Computed band gap and maximum atomic spin moment for a set of crystals of space group R-3c

For 8 crystals of space group R-3c, the table reports band gap and maximum atomic spin moment as obtained from calculations with LDA. These calculations were carried out in CP2K 2026.2. The crystal structures were relaxed beforehand with r2SCAN. The mean atomic mass requires no calculation beyond the formula of each crystal.

| crystal | band gap (eV) | max. spin moment of an atom (μB) | mean atomic mass (u) |
|---|---|---|---|
| NiF3 | 0.000 | 0.78 | 28.92 |
| NiCO3 | 0.731 | 1.57 | 23.74 |
| LaCrO3 | 1.290 | 2.74 | 47.78 |
| LaCrS3 | 0.442 | 3.03 | 57.42 |
| LaCrSe3 | 0.000 | 3.22 | 85.56 |
| LaFeO3 | 0.000 | 3.49 | 48.55 |
| FeF3 | 0.284 | 4.33 | 28.21 |
| MnCO3 | 1.855 | 4.81 | 22.99 |

The maximum atomic spin moment ranges from 0.78 μB for NiF3 to 4.81 μB for MnCO3. Within this table, the maximum atomic spin moment and the band gap show no evident correlation. Moving one element down its group gives the series LaCrO3 2.74 μB, LaCrS3 3.03 μB, LaCrSe3 3.22 μB. The maximum atomic spin moment goes up with each step. A known tendency of LDA is to give band gaps below the measured ones.